# The elastic constant C33, elastic constant C11 and density of crystals of space group P3m1

The table below gives the elastic constant C33, elastic constant C11 and density of 7 crystals of space group P3m1. All values come from SevenNet-l3i5 calculations carried out in SevenNet.

| crystal | C33 (GPa) | C11 (GPa) | density (g/cm³) |
|---|---|---|---|
| AlGaBi2 | 56.2 | 56.0 | 6.4 |
| MgZnCdTe3 | 64.9 | 58.1 | 4.8 |
| In2SbAs | 66.7 | 64.4 | 5.4 |
| InCuSn | 84.4 | 54.7 | 7.3 |
| Zn4Te3Se | 88.2 | 72.6 | 5.3 |
| GaInBAs3 | 133.7 | 73.4 | 5.3 |
| Al2GaInP4 | 148.3 | 120.9 | 3.4 |

The table shows a general tendency for the elastic constant C11 to drop as the density grows. One exception concerns Zn4Te3Se and MgZnCdTe3: Zn4Te3Se has the higher density, 5.3 g/cm³ compared with 4.8 g/cm³, but its elastic constant C11, 72.6 GPa, is higher than the 58.1 GPa of MgZnCdTe3. InCuSn shows the highest density in the table (7.3 g/cm³), while Al2GaInP4 shows the lowest (3.4 g/cm³).